I ran HSE06 calculations in VASP for 8 crystals that contain gallium. The table gives their band gaps. Before these calculations, the structures were relaxed with PBEsol. Unlike the other columns, the mean atomic mass is fixed by the formula.

```
crystal       structure  mean atomic mass (u)  band gap (eV)
Li3Al2GaO6         C2/m                 20.04          7.090
Ga2Tl2TeSeS2       Pma2                102.36          0.856
ScGa2InO6         P-3m1                 39.52          3.813
ScAl2GaO6          Imm2                 26.46          4.466
Ga2O3            Cmc2_1                 37.49          4.322
GaInP2              R3m                 61.62          1.590
Al2GaInSeS5          Pm                 47.78          1.886
Rb4TaGaF12        P-3m1                 45.58          6.191
```

For band gap, Li3Al2GaO6 is at the top with 7.090 eV. Ga2Tl2TeSeS2 is at the bottom with 0.856 eV. Mean atomic mass and band gap mostly move in opposite directions. Where the mean atomic mass is higher, the band gap is usually smaller.

Rb4TaGaF12 and Ga2O3 go against this. Rb4TaGaF12 has the higher mean atomic mass, 45.58 u against 37.49 u. Yet its band gap is larger, 6.191 eV against 4.322 eV. The 4 crystals that contain oxygen have a mean band gap of 4.923 eV. The others average 2.631 eV.